**Density and volume per atom of crystals that contain strontium**

Below you find the density and volume per atom of 13 crystals that contain strontium. None of these values were measured. They were calculated with PBE in VASP. The column with the mean atomic mass needs no calculation. You can get it from the formula alone.

| crystal | structure | mean atomic mass (u) | density (g/cm³) | volume per atom (Å³) |
|---|---|---|---|---|
| SrBr3 | P4/mmm | 81.83 | 4.6 | 29.55 |
| Sr5P2 | Immm | 71.44 | 3.4 | 34.77 |
| K3SrAg3 | Pm-3m | 75.50 | 2.2 | 58.17 |
| SrPrI | P-6m2 | 118.48 | 4.8 | 41.22 |
| SrAl4Bi | F-43m | 67.42 | 4.9 | 22.89 |
| SrTiO3 | R3m | 36.70 | 4.9 | 12.33 |
| Sr2CdP3 | P6/mmm | 63.43 | 2.8 | 37.00 |
| Sr4TmSi | Cmmm | 91.25 | 3.1 | 48.54 |
| SrMn2 | fluorite | 65.83 | 3.5 | 31.42 |
| Sr2SnO3 | Cmmm | 56.99 | 3.3 | 29.10 |
| SrCdCl4 | P4/mmm | 56.97 | 3.6 | 26.50 |
| Sr3Si | P4/mmm | 72.74 | 3.4 | 35.04 |
| SrAl2Te3 | P6_3/mmc | 87.40 | 5.0 | 29.17 |

Which crystal has the largest volume per atom? The answer is K3SrAg3, with 58.17 Å³. The smallest volume per atom is found for SrTiO3, with 12.33 Å³. Now compare the density with the volume per atom. Crystals with a higher density mostly have a smaller volume per atom. This is a tendency, not a strict rule. The trend has exceptions, and SrPrI and Sr2SnO3 are one example. SrPrI has a higher density than Sr2SnO3 (4.8 g/cm³ versus 3.3 g/cm³). Still, the volume per atom of SrPrI is larger (41.22 Å³ versus 29.10 Å³). At first this result may look odd. The crystal SrPrI has the larger volume per atom, but it is denser than Sr2SnO3. The explanation is the mean atomic mass: 118.48 u for SrPrI and 56.99 u for Sr2SnO3. Density is mean atomic mass over volume per atom. So the heavier atoms of SrPrI account for its higher density. Keep in mind that PBE slightly overestimates volumes. The densities are therefore slightly underestimated.